**Maximum atomic spin moments for a set of crystals of space group P4/mmm that contain oxygen**

For 17 crystals of space group P4/mmm that contain oxygen, the maximum atomic spin moments below were computed with HSE06 using the unnamed plane-wave code. The crystal structures were relaxed beforehand with PBE. The column of mean atomic mass is taken from the formula alone.

| crystal | mean atomic mass (u) | max. spin moment of an atom (μB) |
|---|---|---|
| BaEuO2 | 80.32 | 6.83 |
| HfRuPb2O6 | 79.00 | 1.17 |
| ZrRuPb2O6 | 70.27 | 1.19 |
| SrEuO2 | 67.89 | 6.78 |
| Ba2VBiO6 | 63.06 | 0.78 |
| Ba2TiTaO6 | 59.95 | 0.21 |
| Ba2MnSnO6 | 54.43 | 2.72 |
| Ba2VSbO6 | 54.34 | 1.41 |
| NdGdV2O6 | 49.94 | 6.99 |
| Ba2TiMnO6 | 47.35 | 2.68 |
| K2IrMoO6 | 46.24 | 0.26 |
| CsYCr2O6 | 42.18 | 1.87 |
| Sr2ZrMnO6 | 41.74 | 2.63 |
| Sr2ZrVO6 | 41.34 | 0.85 |
| SrZrFe2O6 | 38.65 | 3.94 |
| BaCaMn2O6 | 38.33 | 2.61 |
| RbYCr2O6 | 37.44 | 1.82 |

The maximum atomic spin moment ranges from 0.21 μB for Ba2TiTaO6 to 6.99 μB for NdGdV2O6. Sorting by maximum atomic spin moment gives no clear order in mean atomic mass.